### Calculated Poisson's ratio and Debye temperature for crystals that contain magnesium

The table below lists the Poisson's ratio and Debye temperature of 10 crystals that contain magnesium, all calculated with MACE-MPA-0 in MACE.

```
crystal       structure  Poisson's ratio  elastic Debye temperature (K)
MgIn3        Cu3Au type            0.385                          140.3
MgRuO3             Pnma            0.356                          493.3
Mg2TiGeO6          C2/m            0.351                          542.4
Mg2In2O5       P6_3/mmc            0.346                          410.4
MgZn2P2           P-3m1            0.328                          347.3
MgCo2O4          spinel            0.318                          550.9
Mg7V              Fm-3m            0.292                          364.8
Mg4SiGeO8          P3m1            0.273                          602.4
Mg4TiSiO8         F-43m            0.263                          776.7
Mg2Sb3AsO12        Cmm2            0.255                          617.7
```

Of all the crystals here, MgIn3 has the lowest Debye temperature, 140.3 K, and Mg4TiSiO8 the highest, 776.7 K. There is a rough inverse trend. A higher Debye temperature usually comes with a lower Poisson's ratio. Compare MgRuO3 and MgZn2P2: MgRuO3 has a Debye temperature of 493.3 K and MgZn2P2 one of 347.3 K, so MgRuO3 has the higher Debye temperature. Its Poisson's ratio is higher, though: 0.356 for MgRuO3, 0.328 for MgZn2P2. Mg2TiGeO6 and Mg7V are another exception: Mg2TiGeO6 has the higher Debye temperature (542.4 K against 364.8 K), yet its Poisson's ratio is higher (0.351 against 0.292). For the 7 crystals that contain oxygen, the Debye temperature averages 570.5 K. The others average 284.1 K. Keep in mind that some of these crystals exist only on paper. Calculations of this kind don't show which ones can be made.